Table of mean nearest-neighbour distance and effective electron mass for crystals that contain sodium

Calculations with PBEsol in Quantum ESPRESSO supplied the mean nearest-neighbour distance and effective electron mass shown below for 11 crystals that contain sodium.

| crystal | structure | mean nearest-neighbour distance (Å) | electron mass (mₑ) |
|---|---|---|---|
| NaLi3C2O6 | C2/m | 1.549 | 0.8 |
| Na3AlF6 | Fm-3m | 2.044 | 0.6 |
| Na2HCl | R-3m | 2.591 | 0.5 |
| KNaMg2As2 | P4mm | 2.886 | 0.1 |
| NaAsTeSe | R3m | 2.817 | 0.1 |
| Na2HgO2 | I4/mmm | 2.119 | 0.7 |
| CsNa2CuS2 | P4mm | 2.562 | 0.2 |
| Na8Se3O | Pm-3m | 2.684 | 0.2 |
| BaNaZrBiO6 | F-43m | 2.243 | 0.3 |
| KNaTa2O6 | Amm2 | 2.126 | 0.4 |
| RbNaS | P4/nmm | 2.978 | 0.3 |

On the whole, the mean nearest-neighbour distance is smaller where the effective electron mass is larger. One exception is Na2HCl: its effective electron mass of 0.5 mₑ is larger than the 0.3 mₑ of BaNaZrBiO6, but its mean nearest-neighbour distance, 2.591 Å, is larger than that of BaNaZrBiO6, 2.243 Å. Of the crystals listed, RbNaS has the largest mean nearest-neighbour distance, at 2.978 Å, and NaLi3C2O6 the smallest, at 1.549 Å.

These calculations say nothing about whether each crystal can be prepared, and some of them exist only on paper.